**Maximum atomic spin moment and band gap for a set of crystals of space group Pm that contain oxygen**

We calculate the maximum atomic spin moment and band gap of 12 crystals of space group Pm that contain oxygen with r2SCAN, using the unnamed plane-wave code, and collect the values in the table below.

```
crystal         max. spin moment of an atom (μB)  band gap (eV)
GdY3Al4O12                                 6.921           5.06
GdY3Ga4O12                                 6.920           4.76
GdY3Sc4O12                                 6.915           4.73
Gd3YSc4O12                                 6.917           4.51
GdLu4Y3O12                                 6.915           4.33
Li4Mn3FeAs4O16                             4.195           0.74
Mg2ZnNiO4                                  1.649           0.63
HfV3O8                                     0.777           0.33
HfTi2RuO8                                  1.105           0.25
MgCdCu2O4                                  0.683           0.00
Mg2ZnCuO4                                  0.635           0.00
HfTi2TaO8                                  0.362           0.00
```

The maximum atomic spin moment and the band gap largely go together: a larger maximum atomic spin moment usually comes with a larger band gap. The tendency does not hold for Gd3YSc4O12 and GdY3Sc4O12. With 6.917 μB against 6.915 μB, Gd3YSc4O12 has the larger maximum atomic spin moment, yet its band gap is smaller: 4.51 eV against 4.73 eV. Of the crystals in the table, 5 contain gadolinium. Their mean band gap is 4.68 eV, that of the others 0.28 eV.